Recorded below are the gap between filled and empty levels and defect formation energy of 11 point defects in crystals that contain cadmium. Every value was calculated with PBE using GPAW.

```json
[
  {"crystal": "Zn2CdTe3", "crystal structure": "Cm", "defect": "Cd vacancy (site 2 of 2), cell of 35 atoms", "gap between filled and empty levels (eV)": 0.00, "defect formation energy (eV)": 2.3},
  {"crystal": "CdCu2SnTe4", "crystal structure": "I-42m", "defect": "Cd vacancy, cell of 31 atoms", "gap between filled and empty levels (eV)": 0.00, "defect formation energy (eV)": 1.5},
  {"crystal": "Cd3SeS2", "crystal structure": "P3m1", "defect": "Cd interstitial, cell of 25 atoms", "gap between filled and empty levels (eV)": 0.00, "defect formation energy (eV)": 2.2},
  {"crystal": "Cd6TeSe2S3", "crystal structure": "P3m1", "defect": "Se-on-S antisite (site 2 of 3), cell of 36 atoms", "gap between filled and empty levels (eV)": 0.00, "defect formation energy (eV)": 0.0},
  {"crystal": "Ga2CdTe4", "crystal structure": "I-4", "defect": "Te-on-Ga antisite (site 2 of 2), cell of 35 atoms", "gap between filled and empty levels (eV)": 0.09, "defect formation energy (eV)": 2.3},
  {"crystal": "CdTe", "crystal structure": "wurtzite", "defect": "Te-on-Cd antisite, cell of 36 atoms", "gap between filled and empty levels (eV)": 0.36, "defect formation energy (eV)": 1.3},
  {"crystal": "Cd7Se2S5", "crystal structure": "R3m", "defect": "Se-on-S antisite (site 1 of 5), cell of 42 atoms", "gap between filled and empty levels (eV)": 0.57, "defect formation energy (eV)": 0.1},
  {"crystal": "MgCd4Se5", "crystal structure": "R3m", "defect": "Se vacancy (site 3 of 5), cell of 29 atoms", "gap between filled and empty levels (eV)": 1.03, "defect formation energy (eV)": 2.8},
  {"crystal": "Cd3SiO5", "crystal structure": "P4/nmm", "defect": "O vacancy (1-fold site), cell of 35 atoms", "gap between filled and empty levels (eV)": 1.16, "defect formation energy (eV)": 2.4},
  {"crystal": "Zn2CdS3", "crystal structure": "P3m1", "defect": "S vacancy (site 6 of 6), cell of 35 atoms", "gap between filled and empty levels (eV)": 1.34, "defect formation energy (eV)": 3.2},
  {"crystal": "Mg2Zn3CdS6", "crystal structure": "P3m1", "defect": "S vacancy (site 6 of 6), cell of 35 atoms", "gap between filled and empty levels (eV)": 1.65, "defect formation energy (eV)": 3.6}
]
```

No crystal in the table exceeds the S vacancy in Mg2Zn3CdS6 in defect formation energy (3.6 eV), and none falls below the Se-on-S antisite in Cd6TeSe2S3 (0.0 eV). Sorting the table by defect formation energy shows the gap between filled and empty levels increasing for the most part. An exception is the Cd vacancy in Zn2CdTe3: its defect formation energy is higher than that of the Se-on-S antisite in Cd7Se2S5 (2.3 eV against 0.1 eV), yet its gap between filled and empty levels is smaller (0.00 eV against 0.57 eV). Averaged over the 3 crystals that contain zinc, the defect formation energy is 3.0 eV, against 1.6 eV for the others. All defects are taken as neutral, with energies given for exchange of atoms with the pure elements.